The table lists 8 crystals of space group R-3m with their effective hole mass and volume per atom, calculated with LDA in CP2K 2026.2.

| crystal | hole mass (mₑ) | volume per atom (Å³) |
|---|---|---|
| Mg3Zn2O5 | 1.16 | 9.337 |
| Na5BrCl4 | 1.09 | 21.499 |
| Y2Ga5N7 | 0.70 | 10.611 |
| Sc2Al2InN5 | 0.62 | 10.069 |
| SiGe5N8 | 0.77 | 9.355 |
| ZnSnN2 | 0.62 | 10.886 |
| KScTe2 | 0.25 | 30.152 |
| Ca2SbI | 0.43 | 32.135 |

As a rule, the volume per atom falls as the effective hole mass rises in this table. Na5BrCl4 and Sc2Al2InN5 run against this. Na5BrCl4 has the larger effective hole mass (1.09 mₑ against 0.62 mₑ), but its volume per atom, 21.499 Å³, is larger than the 10.069 Å³ of Sc2Al2InN5. Ca2SbI has the largest volume per atom (32.135 Å³) and Mg3Zn2O5 the smallest volume per atom (9.337 Å³). Averaged over the 4 crystals that contain nitrogen, the volume per atom is 10.230 Å³. Over the remaining crystals it is 23.281 Å³.